Here we collect 19 crystals that contain titanium and their maximum zone-centre phonon frequency without LO shift, elastic constant C11 and Poisson's ratio. Every value was calculated with EAM, using LAMMPS.

```
crystal,"max. phonon at Γ, no LO shift (cm⁻¹)",C11 (GPa),Poisson's ratio
Ti3Cu7Mo3 (R3m),354.96,242.0,0.323
TiMo3 (Pm-3n),330.71,417.9,0.291
TiMo2 (cubic Laves),322.40,251.5,0.311
TiW4 (R-3m),303.04,422.0,0.275
TiCo2Ag (P-6m2),302.04,202.4,0.344
Ti2TaW5 (I4/mmm),293.79,340.0,0.290
TiTaMo6 (P4/mmm),292.73,377.1,0.303
MgZr2Ti (P4/mmm),289.28,167.6,0.354
TiFeNi3Pt3 (P-4m2),274.91,255.2,0.375
TiMo2 (I4/mmm),272.60,329.6,0.294
Ti2Al3 (R-3m),272.52,105.9,0.362
Ti2Cu3Ag (P3m1),271.68,144.4,0.361
TiTaAlMo (F-43m),269.11,162.3,0.361
TiMo3 (P4/mmm),266.01,360.9,0.295
TiTaW2 (P4mm),260.31,321.9,0.300
TiTaCu2 (Heusler),257.60,148.1,0.383
TiAgPt2 (P4/mmm),252.23,214.2,0.388
TiCu2Ag (Heusler),237.30,112.3,0.395
TiPt (CsCl type),203.93,173.5,0.423
```

TiW4 comes out with the highest elastic constant C11, at 422.0 GPa, while Ti2Al3 has the lowest elastic constant C11, at 105.9 GPa. On the whole, the Poisson's ratio and the elastic constant C11 move in opposite directions: a higher Poisson's ratio tends to come with a lower elastic constant C11. The trend breaks for TiPt and Ti2Al3. TiPt has a Poisson's ratio of 0.423 and Ti2Al3 one of 0.362, yet the elastic constant C11 is 173.5 GPa for TiPt and 105.9 GPa for Ti2Al3, so higher for TiPt. TiAgPt2 and Ti2Cu3Ag are a further case. With a Poisson's ratio of 0.388 against 0.361, TiAgPt2 has the higher Poisson's ratio, and still its elastic constant C11 is higher: 214.2 GPa for TiAgPt2, 144.4 GPa for Ti2Cu3Ag. Crystals that contain tungsten (3 of them) have a mean elastic constant C11 of 361.3 GPa, compared with 229.1 GPa for the others.